Each row holds one of 13 crystals of space group P3m1 that contain sulfur, with its bulk modulus and elastic constant C33 as calculated by PET-OMat-S+D3(BJ) in UPET 0.3.1.

```
crystal       bulk modulus (GPa)  C33 (GPa)
Sn3SeS5                       37      27.72
TiSn2Se5S                     35      32.18
ZnSnS3                        24      33.12
ZrHfSn3Se5S5                  36      35.21
Ga8Te2SeS5                    31      37.84
Zr4Se3S5                      40      50.44
Zr2HfSeS5                     41      51.54
Zr3HfSe7S                     41      54.65
Hg2TeS                        44      68.44
Cd2TeS                        47      74.20
Zn2TeS                        59     115.44
Zn3CdSe2S2                    63     122.88
Be3HgSeS3                     79     194.33
```

The data show a tendency for the bulk modulus to follow the elastic constant C33, so crystals with a higher elastic constant C33 mostly show a higher bulk modulus. Ga8Te2SeS5 and Sn3SeS5 run against this tendency: Ga8Te2SeS5 has the higher elastic constant C33 (37.84 GPa against 27.72 GPa), yet its bulk modulus is lower (31 GPa against 37 GPa). At 194.33 GPa, the elastic constant C33 of Be3HgSeS3 is the highest in the table. Sn3SeS5 sits at the other end with 27.72 GPa.